# Computed formation energy and density of states near the Fermi level in a set of crystals that contain aluminium

Calculations with GAM in VASP gave the formation energy and density of states near the Fermi level of 11 crystals that contain aluminium, which are collected in the table.

| crystal | structure | formation energy (eV/atom) | DOS within 0.2 eV of the Fermi level (states/eV per atom) |
|---|---|---|---|
| AlCuRu2 | Heusler | -0.095 | 1.35 |
| TiAl3Ni2 | P4/mmm | -0.588 | 0.59 |
| Sc2Al4FeGe2 | I4/mmm | -0.189 | 0.42 |
| Al3Ni2Pt | P4/mmm | -0.714 | 0.39 |
| Al2NiRh | Heusler | -0.811 | 0.63 |
| AlCuPt2 | I4/mmm | -0.645 | 0.22 |
| TaAl3Ni2 | P4/mmm | -0.530 | 0.39 |
| AlCuPd2 | I4/mmm | -0.581 | 0.39 |
| Al2CoNi | Heusler | -0.555 | 0.54 |
| NbAl3Ni2 | P4/mmm | -0.565 | 0.41 |
| Al2NiAg | Heusler | -0.188 | 0.24 |

Of all entries, AlCuRu2 has the highest density of states near the Fermi level (1.35 states/eV per atom) and AlCuPt2 the lowest (0.22 states/eV per atom). A plot of the formation energy against the density of states near the Fermi level for these crystals would show no clear trend.